This table gathers calculated values of maximum shift of a host atom, defect formation energy and maximum gap near the Fermi level for 6 point defects in crystals that contain phosphorus. The calculations used r2SCAN+D3(BJ) and were run in the unnamed plane-wave code.

\begin{tabular}{lrrrrr}
\hline
crystal & crystal structure & defect & max. shift of a host atom (Å) & defect formation energy (eV) & max. gap near the Fermi level (eV) \\
\hline
AlB2PN2 & Cm & P vacancy, cell of 35 atoms & 0.6 & 3.32 & 0.868 \\
In4AsP3 & P3m1 & In vacancy (site 4 of 4), cell of 31 atoms & 0.4 & 4.53 & 0.814 \\
Ge3As2P & C2/m & Li interstitial, cell of 37 atoms & 0.2 & -0.42 & 0.657 \\
GaP & zinc blende & P interstitial, cell of 33 atoms & 0.7 & 5.51 & 1.051 \\
Ga4PN3 & P-43m & P vacancy, cell of 63 atoms & 0.2 & 1.97 & 0.392 \\
Al3B2AsP4 & R3m & B-on-Al antisite (site 3 of 3), cell of 40 atoms & 0.3 & 0.80 & 0.479 \\
\hline
\end{tabular}

The defect formation energy is highest for the P interstitial in GaP (5.51 eV) and lowest for the Li interstitial in Ge3As2P (-0.42 eV). As a general tendency, the defect formation energy is higher in crystals whose maximum shift of a host atom is larger. The P vacancy in AlB2PN2 and the In vacancy in In4AsP3 go against this trend: the P vacancy in AlB2PN2 has the larger maximum shift of a host atom of the two (0.6 Å against 0.4 Å), yet its defect formation energy is lower (3.32 eV against 4.53 eV). For the 3 crystals that contain arsenic, the defect formation energy averages 1.64 eV. The other crystals average 3.60 eV.